Calculated distance to the site's neighbours, substitution energy and change in volume per atom of 6 zirconium-doped crystals that contain cobalt are given below. Method: PBEsol. Program: VASP 6.6.1.

| crystal | crystal structure | defect | mean distance to neighbours (Å) | substitution energy (eV) | change in volume (%) |
|---|---|---|---|---|---|
| NbCo4Mo | F-43m | Zr-doped, cell of 24 atoms | 2.8038 | -0.260 | 1.040 |
| NbCo3 | Cu3Au type | Zr-doped, cell of 32 atoms | 2.5767 | 0.101 | 0.802 |
| TiAlCoAg | P4mm | Zr-doped, −3.6% biaxial strain in the (001) plane, cell of 32 atoms | 2.8129 | 0.248 | 0.842 |
| TaNbCo6 | Fm-3m | Zr-doped, cell of 32 atoms | 2.5757 | 0.360 | 0.747 |
| TaCo3 | Cu3Au type | Zr-doped, cell of 32 atoms | 2.5783 | 0.365 | 0.751 |
| Y2CoAgBi2 | R3m | Zr-doped, cell of 24 atoms | 2.3316 | 1.212 | -0.691 |

Change in volume per atom and distance to the site's neighbours tend to rise together: where change in volume per atom is larger, distance to the site's neighbours is mostly larger. One exception: Zr-doped NbCo4Mo, with change in volume per atom 1.040 %, has a distance to the site's neighbours of 2.8038 Å, while Zr-doped TiAlCoAg, with change in volume per atom 0.842 %, has 2.8129 Å. So Zr-doped NbCo4Mo has the larger change in volume per atom but its distance to the site's neighbours is smaller. Neutral defects only. The reference for exchanged atoms is the pure elements.